**Calculated density, volume per atom and minimum direct gap of crystals of space group P6_3/mmc**

In the table that follows, each of 10 crystals of space group P6_3/mmc is listed with its density, volume per atom and minimum direct gap, as calculated in the unnamed plane-wave code with r2SCAN+rVV10+SOC.

\begin{tabular}{lrrr}
\hline
crystal & density (g/cm³) & volume per atom (Å³) & minimum direct gap (eV) \\
\hline
WO2 & 10.6 & 11.32 & 1.56 \\
WTe2 & 9.5 & 25.68 & 0.83 \\
WSe2 & 9.2 & 20.66 & 1.39 \\
WS2 & 7.6 & 18.11 & 1.70 \\
MoTe2 & 7.6 & 25.68 & 1.01 \\
MoSe2 & 6.8 & 20.65 & 1.44 \\
InTe & 5.6 & 35.93 & 0.72 \\
InSe & 5.4 & 29.56 & 0.84 \\
MoS2 & 4.9 & 18.07 & 1.71 \\
InS & 4.6 & 26.41 & 1.25 \\
\hline
\end{tabular}

Of all the crystals in the table, InTe has the largest volume per atom, 35.93 Å³, and WO2 the smallest, 11.32 Å³. There is a general tendency for the minimum direct gap to be smaller in crystals whose volume per atom is larger, even if not every pair follows it. InS and WTe2 go against this tendency. InS has the larger volume per atom (26.41 Å³ against 25.68 Å³), yet its minimum direct gap is larger: 1.25 eV against 0.83 eV.